Calculated change in volume per atom and distance to the site's neighbours of point defects in crystals that contain nickel

This table holds calculated change in volume per atom and distance to the site's neighbours for 16 point defects in crystals that contain nickel. The method was MACE-MPA-0, run in MACE 0.3.16.

| crystal | crystal structure | defect | change in volume (%) | mean distance to neighbours (Å) |
|---|---|---|---|---|
| Ni2SiO4 | spinel | As-doped, cell of 56 atoms | 1.2 | 1.75 |
| CoNi3Si8 | Pm-3m | Ga-doped, cell of 24 atoms | 0.7 | 2.40 |
| NiSi2 | fluorite | Ga-doped, cell of 24 atoms | 0.6 | 2.41 |
| CoNiSi4 | R-3m | Ru-doped, cell of 24 atoms | 2.2 | 2.41 |
| ScNi5 | P6/mmm | 3.33% Mn | 0.6 | 2.42 |
| ScNi2 | cubic Laves | 25% Cu | 2.2 | 2.45 |
| Ni | fcc | V-doped, cell of 27 atoms | 0.5 | 2.48 |
| CoNiCu2 | Cm | Al-doped, cell of 24 atoms | 0.6 | 2.55 |
| GaNi | CsCl type | Mn-doped, cell of 32 atoms | 0.9 | 2.57 |
| Al3CoNiRu | P3m1 | 25% Pd | 0.5 | 2.58 |
| ScNi3 | Cu3Au type | 4.17% Co | 0.0 | 2.62 |
| Ni3Pt2 | C2/m | Mn-doped, cell of 30 atoms | 0.6 | 2.65 |
| Ni2Ge | P6_3/mmc | Pt-doped, cell of 36 atoms | 1.4 | 2.68 |
| CoNiPt2 | Pmmm | 25% Al | 0.9 | 2.69 |
| CoNi3PdPt3 | P-4m2 | 8.33% Cu | -0.9 | 2.71 |
| TiCdNi | P-62m | 16.7% Au | 2.8 | 2.86 |

No clear trend links the distance to the site's neighbours to the change in volume per atom in these crystals. For TiCdNi with 16.7% Au, the distance to the site's neighbours is 2.86 Å. No other crystal here reaches that. At the other end stands As-doped Ni2SiO4, with 1.75 Å. 4 crystals in the table contain silicon. Their mean distance to the site's neighbours is 2.24 Å. The others average 2.60 Å.